Below are 12 crystals of space group I4/mmm. Their density, volume per atom and minimum direct gap were calculated with PBE. The program was VASP. The mean atomic mass is not a result of the calculations. It follows from the formula. Keep in mind that some of these crystals exist only on paper. The calculations do not show which of them can be made.

| crystal | density (g/cm³) | volume per atom (Å³) | mean atomic mass (u) | minimum direct gap (eV) |
|---|---|---|---|---|
| Ba3Sn2O7 | 6.6 | 15.937 | 63 | 1.99 |
| Sc2TiS4Cl2 | 2.2 | 28.854 | 37 | 1.15 |
| BaCu2S2 | 5.6 | 19.365 | 66 | 0.60 |
| Sc4GaN5 | 4.7 | 11.257 | 32 | 0.18 |
| Na5Sr2As3 | 2.9 | 29.009 | 51 | 0.41 |
| K2La2Hf3O10 | 6.7 | 15.256 | 62 | 3.43 |
| CsAuI3 | 5.3 | 44.791 | 142 | 0.81 |
| K3Na2Br5 | 2.8 | 33.948 | 56 | 4.00 |
| SnPb4S5 | 6.9 | 26.715 | 111 | 0.17 |
| Li2MgSb2O7 | 4.6 | 11.835 | 33 | 1.76 |
| Ca4TaNbAl2O12 | 4.8 | 11.841 | 34 | 1.38 |
| CaPb2Cl6 | 4.0 | 30.529 | 74 | 2.60 |

For these crystals, knowing the density does not help to guess the minimum direct gap. Group the crystals by whether they contain sulfur. There are 3 that do, with a mean minimum direct gap of 0.64 eV. The others have a mean minimum direct gap of 1.84 eV.